### Calculated density, lattice parameter b and lattice parameter a of crystals of space group Cm that contain antimony

Using the unnamed code with LDA, I obtained the density, lattice parameter b and lattice parameter a of 6 crystals of space group Cm that contain antimony, listed in the table below.

\begin{tabular}{lrrr}
\hline
crystal & density (g/cm³) & b (Å) & a (Å) \\
\hline
Ga3B3Sb5As & 5.98 & 3.91 & 20.270 \\
AlGa3B2Sb5As & 5.61 & 4.01 & 20.923 \\
Al2Ga3BSb5As & 5.29 & 4.13 & 21.484 \\
Al3Ga3Sb5As & 4.97 & 4.26 & 22.055 \\
AlGa2InSb3As & 5.41 & 4.27 & 14.221 \\
GaAlSb2 & 5.04 & 4.29 & 22.248 \\
\hline
\end{tabular}

GaAlSb2 has the largest lattice parameter a in the table, at 22.248 Å, while the smallest lattice parameter a, 14.221 Å, belongs to AlGa2InSb3As. Looking at the lattice parameters a and densities together, a larger lattice parameter a is mostly accompanied by a lower density. This does not hold for Ga3B3Sb5As and AlGa2InSb3As. Although the lattice parameter a of Ga3B3Sb5As is larger (20.270 Å compared with 14.221 Å), its density of 5.98 g/cm³ is higher than the 5.41 g/cm³ of AlGa2InSb3As.